**Crystals of space group Amm2: density, minimum direct gap and volume per atom**

The following density, minimum direct gap and volume per atom values were obtained from VASP 6.6.1 calculations with PBE. The set comprised 12 crystals of space group Amm2.

```
crystal     density (g/cm³)  minimum direct gap (eV)  volume per atom (Å³)
MgZnO2                5.098                     2.72                   9.9
Al2B2PN3              3.062                     0.48                  10.1
MgZnSn4O10            5.536                     1.38                  13.6
CsLiTa2O6             7.256                     3.20                  13.7
CrMoTeO9              4.204                     0.42                  13.8
KScSn2O6              5.019                     1.69                  13.8
WMoTeO9               5.479                     1.29                  13.9
ScNbPb2O6             7.484                     2.86                  14.4
KZr2BiO6              5.895                     3.85                  14.8
Ba2NbInO6             6.314                     2.81                  15.2
MgCd2PbO4             6.166                     1.59                  17.5
CaZn3Se4              4.135                     1.28                  27.7
```

The minimum direct gap was largest for KZr2BiO6 (3.85 eV) and smallest for CrMoTeO9 (0.42 eV). Crystals with a larger minimum direct gap generally had a higher density as well. Against the tendency, MgZnO2 shows a larger minimum direct gap than MgZnSn4O10 (2.72 eV vs. 1.38 eV), while its density is lower (5.098 g/cm³ vs. 5.536 g/cm³).